**Computed density, minimum optical phonon frequency, bulk modulus and Debye temperature of crystals that contain aluminium**

Listed below are 13 crystals that contain aluminium with their density, minimum optical phonon frequency, bulk modulus and Debye temperature, all calculated with PET-OMAD-S+D3(BJ) in UPET.

| crystal | density (g/cm³) | min. optical phonon at Γ (cm⁻¹) | bulk modulus (GPa) | elastic Debye temperature (K) |
|---|---|---|---|---|
| AlGaInN3 (P2_1) | 5.8 | 117 | 175 | 557 |
| AlGaInP3 (Cm) | 4.0 | 71 | 80 | 366 |
| Sc2AlInN4 (C2/m) | 5.7 | 170 | 207 | 730 |
| ScAl3B4N8 (Pm) | 3.4 | 158 | 228 | 903 |
| YSc2AlN4 (Cm) | 4.9 | 187 | 193 | 773 |
| Sc2Al3InN6 (P-3m1) | 5.3 | 98 | 230 | 839 |
| Al2In4B2Sb3As5 (Pm) | 5.5 | 38 | 66 | 264 |
| YScAl2N4 (R-3m) | 5.0 | 114 | 217 | 814 |
| Sc2AlInN4 (P3m1) | 4.5 | 76 | 148 | 432 |
| AlGaInP3 (P3m1) | 3.9 | 50 | 79 | 365 |
| AlGaIn4As6 (P3m1) | 5.4 | 28 | 63 | 253 |
| AlGaInN3 (Cm) | 5.8 | 129 | 174 | 541 |
| Al4AsP3 (Amm2) | 2.8 | 72 | 83 | 461 |

As a rule, though not always, the entries with a higher Debye temperature also show a higher minimum optical phonon frequency. Consider Sc2Al3InN6 and Sc2AlInN4 (C2/m). Although the Debye temperature of Sc2Al3InN6 is higher (839 K against 730 K), its minimum optical phonon frequency is lower: 98 cm⁻¹ against 170 cm⁻¹.